# Minimum direct gaps for a set of crystals of four elements

Listed here are 10 crystals of four elements with their minimum direct gaps, calculated with PBEsol+SOC in GPAW 26.7.0. All structures were first relaxed with r2SCAN. The column for mean atomic mass is derived from the formula alone.

```
crystal,minimum direct gap (eV),mean atomic mass (u)
ScAl2GaO6 (P-3m1),3.397,26
YScGa2N4 (I-4),2.595,41
AlAgSiS4 (I-4),3.000,42
KAs4BrO6 (P6/mmm),3.134,43
LiAuH2S2 (Pm),0.643,45
NaAuH2S2 (Pm),1.032,48
YGa2InN4 (I-4),1.562,50
RbAuH2S2 (Pm),1.194,58
AlIn2SbP2 (I-4m2),0.166,73
Ge2Sn2Te3Se (Cm),0.334,106
```

The mean atomic mass tends to be lower in crystals whose minimum direct gap is larger. For KAs4BrO6 and YScGa2N4 the order is not as expected. KAs4BrO6 has a larger minimum direct gap (3.134 eV against 2.595 eV) and a higher mean atomic mass (43 u against 41 u).

YGa2InN4 and LiAuH2S2 likewise depart from the trend. Of the two, YGa2InN4 has the larger minimum direct gap (1.562 eV and 0.643 eV). The mean atomic mass of YGa2InN4 (50 u) is nonetheless higher than that of LiAuH2S2 (45 u). Crystals that contain gallium (3 of them) have a mean minimum direct gap of 2.518 eV, compared with 1.358 eV for the others. The minimum direct gap ranges from 0.166 eV for AlIn2SbP2 to 3.397 eV for ScAl2GaO6.